The table lists the densities of states near the Fermi level of 12 crystals that contain aluminium, as calculated with PBE in SIESTA 5.4.2. The mean atomic mass in the table is not a result of the calculations but follows from the formula. Whether every one of these crystals can be made cannot be determined from such calculations. Some are known only on paper.

```
crystal,structure,DOS within 0.2 eV of the Fermi level (states/eV per atom),mean atomic mass (u)
AlGaAsN,R3m,0.15,46.4
AlGaIn3Sb3N2,Cm,0.17,83.4
BaAl2SnO6,P4/mmm,0.25,40.6
Sr2AlCdBi4,I-4m2,0.26,143.8
AlGaSbP3,P3m1,0.29,51.9
Al5Cu3,Pm,0.30,40.7
MnAlCoCu,P4mm,0.44,51.1
Al4CoNi2Pt,I4/mmm,0.49,59.9
Hf3Al2Pb3C2,P-4m2,0.49,123.5
Mn4AlInC2,P-6m2,0.64,48.2
Al2Ni2CuRu,P-4m2,0.90,56.0
AlRu3,Fm-3m,0.94,82.5
```

- For AlRu3 a density of states near the Fermi level of 0.94 states/eV per atom was obtained, the highest in the set, and for AlGaAsN one of 0.15 states/eV per atom, the lowest.
- In this set, the mean atomic mass and the density of states near the Fermi level appear to be unrelated.
- A clear difference in density of states near the Fermi level is found between AlGaIn3Sb3N2 (0.17 states/eV per atom) and AlRu3 (0.94 states/eV per atom), despite a nearly identical mean atomic mass of 83.4 u and 82.5 u.